## Calculated volume per atom, band gap and density of crystals that contain germanium

Calculations with HSE06 in VASP were carried out for 18 crystals that contain germanium. The table gives the resulting volume per atom, band gap and density. The column for mean atomic mass requires no calculation of the kind described above. It is determined by the formula.

| crystal | structure | mean atomic mass (u) | volume per atom (Å³) | band gap (eV) | density (g/cm³) |
|---|---|---|---|---|---|
| In4GeBi2Te | I-42m | 134.68 | 35.7 | 0.000 | 6.272 |
| Ge2Bi2Te5 | Cm | 133.47 | 33.0 | 0.405 | 6.719 |
| GePbTe2 | Pm | 133.76 | 32.4 | 0.920 | 6.847 |
| GeSn2 | fluorite | 103.35 | 27.7 | 0.000 | 6.192 |
| MgGeAs2 | I-42d | 61.69 | 24.6 | 1.541 | 4.162 |
| Cs2Ge2O3 | R-3m | 65.58 | 24.1 | 1.809 | 4.516 |
| Cd4Si3GeAs4P4 | P1 | 64.38 | 22.9 | 1.771 | 4.678 |
| ZnGeAs2 | I-42d | 71.96 | 22.7 | 1.022 | 5.258 |
| SiGe | P-6m2 | 50.36 | 21.3 | 1.129 | 3.926 |
| GeO2 | P1 | 34.88 | 19.8 | 5.693 | 2.918 |
| Si6Ge5C | P31m | 45.31 | 18.9 | 0.726 | 3.974 |
| HfGeN2O | Cc | 59.03 | 17.0 | 4.841 | 5.776 |
| Nb4Co4SiGe3 | P-43m | 71.11 | 14.8 | 1.671 | 7.997 |
| GeO2 | P3_121 | 34.88 | 14.1 | 5.532 | 4.115 |
| CoSiGe | P4/nmm | 53.22 | 13.3 | 0.000 | 6.639 |
| GeC | zinc blende | 42.32 | 11.9 | 2.409 | 5.922 |
| PbGeO3 | cubic perovskite | 65.57 | 11.3 | 0.933 | 9.661 |
| Si3Ge3N8 | R3 | 29.59 | 10.3 | 4.805 | 4.760 |

Of the crystals in the table, 5 contain oxygen. Their mean band gap is 3.762 eV, while that of the other crystals is 1.261 eV. A higher mean atomic mass generally goes together with a smaller band gap in this table. Cs2Ge2O3 and Si6Ge5C run against this tendency. Cs2Ge2O3 has the higher mean atomic mass of the two (65.58 u against 45.31 u), yet its band gap is larger (1.809 eV against 0.726 eV).